Here, 10 films with (101) faces are listed with their band gap and mean nearest-neighbour distance. Each value was computed with r2SCAN in GPAW 26.7.0.

```
crystal        crystal structure    film  band gap (eV)  mean nearest-neighbour distance (Å)
TlSe(101)                 I4/mcm   8.1 Å          1.157                                2.741
BaRh2As2(101)             I4/mmm   7.7 Å          0.000                                2.578
TiAl(101)                 P4/mmm   9.2 Å          0.000                                2.773
Hf2Ge(101)                I4/mcm   4.1 Å          0.000                                2.775
Na4SeS(101)               P4/mmm   3.8 Å          2.694                                2.823
ZnGa2S4(101)               I-42m   4.7 Å          2.568                                2.197
BaIr2B2(101)              I4/mmm  11.1 Å          0.000                                2.255
Cu2HgI4(101)               I-42m   5.4 Å          1.565                                2.568
BaCu2As2(101)             I4/mmm   7.9 Å          0.000                                2.566
PtS(101)                P4_2/mmc   9.0 Å          0.571                                2.271
```

In this table, the band gap and the mean nearest-neighbour distance are not clearly related. A mean band gap of 1.944 eV is found for the 3 crystals that contain sulfur. The remaining crystals give a mean of 0.389 eV.